What you see in the table are the minimum optical phonon frequency, Young's modulus and transverse speed of sound of 6 crystals of space group C2/m that contain oxygen, calculated with r2SCAN using the unnamed code.

| crystal | min. optical phonon at Γ (cm⁻¹) | Young's modulus (GPa) | transverse speed of sound (km/s) |
|---|---|---|---|
| GeSn3O8 | 124.61 | 275.54 | 3.97 |
| ScIn2Cu3O6 | 63.69 | 111.30 | 2.65 |
| ZnWO3 | 91.30 | 134.54 | 2.37 |
| LaInCu2O4 | 70.52 | 76.02 | 2.17 |
| Li3Ag5O4 | -189.15 | 30.44 | 1.36 |
| Tl2CuAuO2 | 43.87 | 14.03 | 0.75 |

As a rough pattern, crystals with a higher Young's modulus also tend to have a higher minimum optical phonon frequency, though not every pair follows it. Not every pair fits. For ScIn2Cu3O6 the Young's modulus is 111.30 GPa and for LaInCu2O4 it is 76.02 GPa, so ScIn2Cu3O6 is ahead there. Its minimum optical phonon frequency, however, is lower: 63.69 cm⁻¹ for ScIn2Cu3O6, 70.52 cm⁻¹ for LaInCu2O4. Of all the crystals here, GeSn3O8 has the highest minimum optical phonon frequency, at 124.61 cm⁻¹, and Li3Ag5O4 has the lowest, at -189.15 cm⁻¹. When you read these phonon frequencies, treat any negative value as an imaginary frequency. That is the sign that this form of the structure isn't stable.